Consider the 10 films that contain hafnium in the table below, whose band gap, electron affinity and ionisation energy have been obtained from HSE06@PBE calculations run in GPAW 26.7.0. Before these calculations, the structures were relaxed with PBEsol, a different method.

| crystal | crystal structure | film | band gap (eV) | electron affinity (eV) | ionisation energy (eV) |
|---|---|---|---|---|---|
| Hf3Se2O4(100) | – | 8 Å, Se at the surface | 1.69 | 4.395 | 6.086 |
| Hf2SeO3(100) | – | 10 Å, Se at the surface | 1.73 | 4.402 | 6.137 |
| ZrHfS4(010) | P2_1/c | 9.4 Å | 1.83 | 5.108 | 6.939 |
| Hf3Sn3S4O8(010) | – | 7 Å, S at the surface | 2.24 | 5.044 | 7.282 |
| HfSiO4(110) | F-43m | 11.6 Å | 2.63 | 4.176 | 6.802 |
| Hf2SO3(100) | – | 10 Å, S at the surface | 2.63 | 4.588 | 7.214 |
| BaLa2HfO6(001) | – | 9 Å, La at the surface | 4.20 | 0.873 | 5.074 |
| ZrHfO4(010) | Pmmn | 5.4 Å | 4.31 | 1.524 | 5.830 |
| Sr2ZrHfO6(100) | I4/m | 8.6 Å | 5.27 | 1.849 | 7.115 |
| SrHfO3(100) | I4/mcm | 8.6 Å | 5.27 | 1.935 | 7.209 |

Of all the crystals in the table, ZrHfS4(010) has the largest electron affinity, 5.108 eV, and BaLa2HfO6(001) the smallest, 0.873 eV. Broadly speaking, the crystals with a larger electron affinity are those with a smaller band gap, though the link is a tendency rather than a rule. A case that runs against it is Hf3Sn3S4O8(010), whose electron affinity of 5.044 eV exceeds the 4.395 eV of Hf3Se2O4(100), while its band gap of 2.24 eV is larger than the value for Hf3Se2O4(100), 1.69 eV. Taking the 3 crystals that contain sulfur as one group, we find a mean electron affinity of 4.913 eV, and for all other crystals 2.736 eV.